Mean nearest-neighbour distance and density of crystals that contain gold

Below, 11 crystals that contain gold are compared by their mean nearest-neighbour distance and density. Every entry is a calculated result, obtained with HSE06 in the unnamed plane-wave code.

| crystal | mean nearest-neighbour distance (Å) | density (g/cm³) |
|---|---|---|
| AuSi4 (Ccce) | 2.4545 | 6.4 |
| Al2AuPt (P2_1/c) | 2.5200 | 11.3 |
| Cu3Au (P6_3/mmc) | 2.6172 | 12.0 |
| Al2AgAu (P-1) | 2.6263 | 8.8 |
| AuPd2 (fluorite) | 2.6590 | 11.8 |
| LaZnAuAs2 (P3m1) | 2.6768 | 8.1 |
| Cu5Au5Sn2 (P2_1) | 2.6833 | 13.2 |
| TiAu7Pt (Imm2) | 2.7421 | 17.4 |
| ZrAu7Pt (Imm2) | 2.7723 | 17.4 |
| InAu5 (R32) | 2.9198 | 16.8 |
| Au5Sn (R32) | 2.9340 | 16.6 |

The mean nearest-neighbour distance ranges from 2.4545 Å for AuSi4 to 2.9340 Å for Au5Sn. Crystals with a higher density tend to have a larger mean nearest-neighbour distance as well.

Cu3Au and LaZnAuAs2 run against this tendency. Cu3Au has the higher density (12.0 g/cm³ against 8.1 g/cm³), yet its mean nearest-neighbour distance is smaller (2.6172 Å against 2.6768 Å). TiAu7Pt and Au5Sn form a second exception. TiAu7Pt has the higher density of the two, at 17.4 g/cm³ against 16.6 g/cm³. Its mean nearest-neighbour distance, however, is smaller than that of Au5Sn, at 2.7421 Å against 2.9340 Å.